I ran SevenNet-0 calculations in SevenNet for 11 crystals of three elements, and the table gives their formation energy and mean nearest-neighbour distance.

| crystal | formation energy (eV/atom) | mean nearest-neighbour distance (Å) |
|---|---|---|
| HfTiO4 (Cmmm) | −3.2894 | 2.004 |
| GaCu6Sn (P-3m1) | −0.0411 | 2.596 |
| Zn4TeSe3 (P-43m) | −0.6502 | 2.522 |
| CoNiAs2 (Pnnm) | −0.3100 | 2.420 |
| SrZrO3 (P4mm) | −3.2273 | 2.193 |
| Al3CoRh2 (P-3m1) | −0.9457 | 2.542 |
| Zr3HfMn8 (P3m1) | −0.2182 | 2.578 |
| HgRhPb4 (I422) | 0.0159 | 3.034 |
| ZrTi2O6 (C222) | −3.0556 | 1.840 |
| HfTiO4 (Pc) | −3.3150 | 1.926 |
| Ti4WC5 (R-3m) | −0.7723 | 2.163 |

Crystals with a larger mean nearest-neighbour distance mostly have a higher formation energy as well. The tendency does not hold for HfTiO4 (Cmmm) and ZrTi2O6. With 2.004 Å against 1.840 Å, HfTiO4 (Cmmm) has the larger mean nearest-neighbour distance, but its formation energy, −3.2894 eV/atom, is lower than that of ZrTi2O6, −3.0556 eV/atom.